Below, Poisson's ratio, Young's modulus and band gap for 13 crystals that contain phosphorus. All of it was calculated in the unnamed code at the r2SCAN level.

```
crystal      structure  Poisson's ratio  Young's modulus (GPa)  band gap (eV)
NbP             I4_1md            0.255                    288           0.00
TaNbP2            Imm2            0.267                    285           0.00
Ta2NbP3          P-3m1            0.284                    237           0.00
NbP          rock salt            0.285                    229           0.00
Al5GaP3N3         P3m1            0.266                    172           0.00
FePI            Pmn2_1            0.203                    156           0.65
TiSnP2N6          Imm2            0.384                    124           1.21
Ga2CuPSeS       C222_1            0.282                    105           0.71
AlGaSbP         P222_1            0.245                    104           0.75
InP        zinc blende            0.285                     88           1.03
In2SbP            R-3m            0.322                     70           0.00
BaSrPCl         P4/mmm            0.243                     61           0.00
Ca3GeP           Pm-3m            0.240                     60           0.00
```

TiSnP2N6 has the highest Poisson's ratio in the table, 0.384, while FePI has the lowest, 0.203. Plot Poisson's ratio against band gap for this set and you get a scatter without an obvious trend.